Each row of the table is one of 9 point defects in crystals that contain iron. The density of states near the Fermi level and maximum atomic spin moment are given for each. The calculations used r2SCAN+rVV10 and were run in VASP. The structures used here were not relaxed with the same method. They had been relaxed with PBEsol first.

\begin{tabular}{lrrrr}
\hline
crystal & crystal structure & defect & DOS within 0.4 eV of the Fermi level (states/eV per atom) & max. spin moment of an atom (μB) \\
\hline
Li2MnFeO4 & Pmm2 & 25\% Mg & 0.359 & 3.890 \\
Ba2NbFeO6 & P4/mmm & 25\% La & 0.184 & 3.884 \\
FeRu2Sn & Heusler & Fe-on-Ru antisite, cell of 32 atoms & 0.468 & 3.292 \\
Fe2PdPt & Cmmm & 25\% Au & 0.563 & 3.171 \\
FeCo2Ni4Pt & P-4m2 & Pt-on-Fe antisite, cell of 32 atoms & 0.829 & 2.990 \\
AlFe3Co2 & P4/mmm & Fe vacancy (8-fold site), cell of 23 atoms & 0.616 & 2.920 \\
FeNi & R-3m & Fe vacancy, cell of 31 atoms & 0.877 & 2.861 \\
Fe2P & P-62m & P vacancy (site 2 of 2), cell of 26 atoms & 0.656 & 2.559 \\
FeGe & P6/mmm & 16.7\% Si & 0.572 & 2.101 \\
\hline
\end{tabular}

Now compare maximum atomic spin moment and density of states near the Fermi level. Crystals with a larger maximum atomic spin moment mostly have a lower density of states near the Fermi level. This is a tendency, not a strict rule. The trend does not hold for every pair. Compare the Pt-on-Fe antisite in FeCo2Ni4Pt with FeGe with 16.7% Si. The maximum atomic spin moment of the Pt-on-Fe antisite in FeCo2Ni4Pt is 2.990 μB, that of FeGe with 16.7% Si is 2.101 μB. But the density of states near the Fermi level of the Pt-on-Fe antisite in FeCo2Ni4Pt is higher, at 0.829 states/eV per atom against 0.572 states/eV per atom.